### Crystals of space group Pmm2 that contain oxygen: band gap and density

We begin with a table of 16 crystals of space group Pmm2 that contain oxygen and their band gap and density. The values come from calculations with PBEsol, carried out in the unnamed plane-wave code. The column with the mean atomic mass is not calculated. Its values follow from the formula of each crystal.

```
crystal	mean atomic mass (u)	band gap (eV)	density (g/cm³)
LaNbPb2S5O	82	0.8	5.4
HfSnPb2O6	81	2.3	9.6
TiSnPb2O6	68	2.2	8.6
Hf3SnO8	65	2.8	9.7
TiNbPb2O6	65	0.0	8.5
TaSn2SbO6	64	0.0	7.1
Sn4TeO7	60	0.0	6.5
ReW3O12	58	0.0	7.1
ZrHf2TiO8	52	2.3	8.1
Ba2ZrTiO6	51	2.4	6.2
Sr4ZrHfTi2O12	45	2.8	5.8
MgTi2PbO6	42	2.6	5.5
Ca2ZnCdO4	40	1.8	5.4
Nb2O5	38	1.4	5.1
Ca2TiSnO6	34	2.8	4.5
V2O5	26	0.0	4.1
```

Among the crystals in the table, Hf3SnO8 has the highest density (9.7 g/cm³), and V2O5 has the lowest density (4.1 g/cm³). There is a tendency in the table for the density to be higher where the mean atomic mass is higher. An exception is LaNbPb2S5O. Its mean atomic mass (82 u) is higher than that of ZrHf2TiO8 (52 u), while its density (5.4 g/cm³) is lower than that of ZrHf2TiO8 (8.1 g/cm³). LaNbPb2S5O is less dense than ZrHf2TiO8 even though its atoms are heavier. The explanation lies in the volume per atom, which is 25.235 Å³ for LaNbPb2S5O and 10.679 Å³ for ZrHf2TiO8. Density is the mean atomic mass divided by this volume, so the extra room more than offsets the extra mass. The mean atomic mass is almost the same for LaNbPb2S5O and HfSnPb2O6, at 82 u and 81 u. Their densities, 5.4 g/cm³ and 9.6 g/cm³, differ clearly. As a rule, PBEsol underestimates band gaps compared with measurement.